These 13 crystals of space group Cm are listed with their static permittivity, electronic permittivity and maximum zone-centre phonon frequency without LO shift, which we calculated with PBEsol in the unnamed code.

```
crystal	static relative permittivity	electronic relative permittivity	max. phonon at Γ, no LO shift (cm⁻¹)
Al4AsP3	11	8.600	430.4
In2SiGeO7	11	3.744	1054.6
Al5BP6	11	9.091	613.3
Sc2SiGeO7	12	3.735	1067.6
ZrHfGe2O8	13	4.111	873.8
ScGa2B3N6	14	6.296	1058.8
Sc2GeSnO7	14	3.973	932.7
ZrHfSi2O8	15	3.846	935.3
AlGa2BN4	16	5.500	813.8
ScInO3	19	4.762	647.5
ZrHfTi2O8	20	4.891	849.2
Sc2NbSbO8	21	4.354	853.9
YScO3	36	4.435	655.5
```

The maximum zone-centre phonon frequency without LO shift spans from Al4AsP3, at 430.4 cm⁻¹, to Sc2SiGeO7, at 1067.6 cm⁻¹. A higher maximum zone-centre phonon frequency without LO shift usually comes with a lower electronic permittivity here, with some exceptions. Take ScGa2B3N6 and Sc2NbSbO8: the maximum zone-centre phonon frequency without LO shift is higher for ScGa2B3N6 (1058.8 cm⁻¹ against 853.9 cm⁻¹), but the electronic permittivity is higher (6.296 against 4.354). Averaged over the 3 crystals that contain aluminium, the maximum zone-centre phonon frequency without LO shift is 619.2 cm⁻¹, against 892.9 cm⁻¹ for the rest. Same maximum zone-centre phonon frequency without LO shift roughly, 1067.6 cm⁻¹ for Sc2SiGeO7 and 1058.8 cm⁻¹ for ScGa2B3N6, but a clear gap in electronic permittivity, 3.735 against 6.296.